**Calculated minimum optical phonon frequency and transverse speed of sound across crystals of four elements**

Listed below are 20 crystals of four elements, each with its minimum optical phonon frequency and transverse speed of sound as calculated with MACE-MPA-0 in MACE.

| crystal | min. optical phonon at Γ (cm⁻¹) | transverse speed of sound (km/s) |
|---|---|---|
| Hf2Nb3VN6 (P3m1) | 59.98 | 3.1 |
| HgSiAsN (P3m1) | 41.64 | 1.6 |
| ZrHfNb2O8 (P2) | 70.92 | 3.1 |
| BaSr2Ti3O9 (P-3m1) | -161.53 | 4.5 |
| Ga2Cu2TeS3 (C2) | 68.25 | 2.3 |
| KZr2AlO6 (Fm-3m) | -252.85 | 3.8 |
| InSb2BrO4 (P4/mmm) | 47.61 | 2.3 |
| Mg2ZnHg3O6 (C2/m) | 76.88 | 1.9 |
| Sr2ZrHfO6 (P4/m) | 23.88 | 3.8 |
| CuAgIrRu (P3m1) | 49.41 | 2.2 |
| In4BiSbP2 (R3m) | 25.25 | 1.6 |
| Cu6Ag6Sn3Sb (Pmm2) | 29.61 | 1.4 |
| NiCuPdSn (Pmmm) | 99.48 | 2.3 |
| RbLaAu4O8 (I-4) | 86.17 | 1.9 |
| RbCa4AsO3 (P-6m2) | -45.31 | 2.1 |
| Ni2Pd3PtSi3 (Amm2) | 76.11 | 2.5 |
| CaZnPt3O8 (R3m) | 97.34 | 2.0 |
| TiNi3Ru3Mo (P4mm) | 109.35 | 3.1 |
| SrMgCuP2 (P3m1) | 89.43 | 3.0 |
| Zr3Hf2Pb5O15 (R3m) | -39.51 | 2.5 |

Within this set, knowing the minimum optical phonon frequency gives no clear indication of the transverse speed of sound. Averaged over the 4 crystals that contain zirconium, the minimum optical phonon frequency comes to -49.39 cm⁻¹, while the others average 46.85 cm⁻¹.

Imaginary phonon frequencies appear in the table with a negative sign. Their presence implies that the structure is not stable in this form.